For 9 crystals of space group P6/mmm, the mean nearest-neighbour distance and maximum zone-centre phonon frequency without LO shift given below were computed with GPAW at the PBEsol level.

| crystal | mean nearest-neighbour distance (Å) | max. phonon at Γ, no LO shift (cm⁻¹) |
|---|---|---|
| LiC6 | 1.561 | 1429 |
| NbMoB4 | 1.984 | 823 |
| YSi2 | 2.586 | 419 |
| LaPd2Si3 | 2.658 | 358 |
| LaZn3Si2 | 2.660 | 322 |
| LaGa2 | 2.755 | 249 |
| LaCu2 | 2.685 | 190 |
| LaAg2 | 2.930 | 153 |
| In | 3.092 | 106 |

Of all entries, In shows the largest mean nearest-neighbour distance, 3.092 Å, whereas the mean nearest-neighbour distance of LiC6, 1.561 Å, is the smallest. In general, the maximum zone-centre phonon frequency without LO shift is lower where the mean nearest-neighbour distance is larger, although the relation is not strict. One departure from the trend concerns LaGa2 and LaCu2: the mean nearest-neighbour distance of LaGa2 is larger (2.755 Å versus 2.685 Å), yet its maximum zone-centre phonon frequency without LO shift (249 cm⁻¹) is higher than that of LaCu2 (190 cm⁻¹).